Effective electron mass and effective hole mass for a set of crystals that contain tin

All effective electron mass and effective hole mass values in the following table come from TASK calculations in VASP. The table covers 7 crystals that contain tin. The crystal structures come from an earlier relaxation with r2SCAN.

```
crystal       structure  electron mass (mₑ)  hole mass (mₑ)
BaSrSn     half-Heusler               0.834           0.762
Ag2HgSnS4          Ama2               0.131           0.392
TiSnS4              I-4               0.701           1.054
ZnGa2SnN4         I-42m               0.147           0.346
HfSnS4              I-4               0.638           1.386
Sn2Se3S              C2               0.496           0.710
Si5Sn              P3m1               0.284           0.188
```

Of all entries, HfSnS4 has the largest effective hole mass, at 1.386 mₑ, and Si5Sn the smallest, at 0.188 mₑ. As a rule, where the effective electron mass is larger, the effective hole mass is larger too. There are exceptions, such as BaSrSn and HfSnS4: BaSrSn has the larger effective electron mass (0.834 mₑ against 0.638 mₑ), yet its effective hole mass is smaller (0.762 mₑ against 1.386 mₑ). If I take only the 4 crystals that contain sulfur, the mean effective hole mass is 0.885 mₑ. Without them it is 0.432 mₑ.